### Lead-doped crystals compared by gap between filled and empty levels and maximum atomic spin moment

Here 10 lead-doped crystals appear with their gap between filled and empty levels and maximum atomic spin moment, each computed with PBEsol using Quantum ESPRESSO.

```
crystal   crystal structure                                                                 defect  gap between filled and empty levels (eV)  max. spin moment of an atom (μB)
KCr2TlF6              Fm-3m                                             Pb-doped, cell of 40 atoms                                     0.000                             3.231
TlPF6                  R-3m                                             Pb-doped, cell of 32 atoms                                     0.156                             0.371
LiCl              rock salt                                             Pb-doped, cell of 32 atoms                                     0.000                             0.227
Tl2SiF6               Fm-3m                                             Pb-doped, cell of 36 atoms                                     0.284                             0.195
GaAlN2                 P3m1                                             Pb-doped, cell of 36 atoms                                     0.000                             0.173
LiAlO2                 R-3m  Pb-doped, −0.75% biaxial strain in the (0001) plane, cell of 28 atoms                                     0.090                             0.153
Sc3InO6                  R3                                             Pb-doped, cell of 40 atoms                                     0.129                             0.144
ScAlO3                  R32                                             Pb-doped, cell of 40 atoms                                     0.099                             0.143
Al2O3                  R-3c                                             Pb-doped, cell of 40 atoms                                     0.088                             0.142
GaAl3N4               P-42m      Pb-doped, −3% biaxial strain in the (001) plane, cell of 32 atoms                                     0.000                             0.137
```

Knowing the gap between filled and empty levels tells us little about the maximum atomic spin moment here. Averaged over the 3 crystals that contain fluorine, the gap between filled and empty levels is 0.147 eV. The remaining crystals average 0.058 eV.